# Maximum atomic spin moments for a set of crystals of space group P4/mmm

This file holds maximum atomic spin moments for 6 crystals of space group P4/mmm. The values come from AM05+U calculations run in VASP 6.6.1. Before these calculations, all structures had been relaxed with PBEsol. The mean atomic mass is not a calculated result. It follows from the formula.

<table>
<tr><th>crystal</th><th>mean atomic mass (u)</th><th>max. spin moment of an atom (μB)</th></tr>
<tr><td>La3TiAl2O9</td><td>44.2</td><td>0.7</td></tr>
<tr><td>Ba2MnCrO6</td><td>47.8</td><td>3.3</td></tr>
<tr><td>Ba2VMnO6</td><td>47.7</td><td>3.6</td></tr>
<tr><td>Ba2MnFeO6</td><td>48.1</td><td>3.7</td></tr>
<tr><td>EuBi3</td><td>194.7</td><td>6.8</td></tr>
<tr><td>GdBi2ClO4</td><td>84.3</td><td>6.9</td></tr>
</table>

Crystals with a higher mean atomic mass mostly have a larger maximum atomic spin moment as well. There are exceptions. The trend does not hold for Ba2MnCrO6 and Ba2VMnO6. Mean atomic mass: 47.8 u for Ba2MnCrO6, 47.7 u for Ba2VMnO6. Maximum atomic spin moment: 3.3 μB for Ba2MnCrO6, 3.6 μB for Ba2VMnO6. So Ba2MnCrO6 has the higher mean atomic mass, but its maximum atomic spin moment is smaller. The largest maximum atomic spin moment belongs to GdBi2ClO4 (6.9 μB). The smallest maximum atomic spin moment belongs to La3TiAl2O9 (0.7 μB).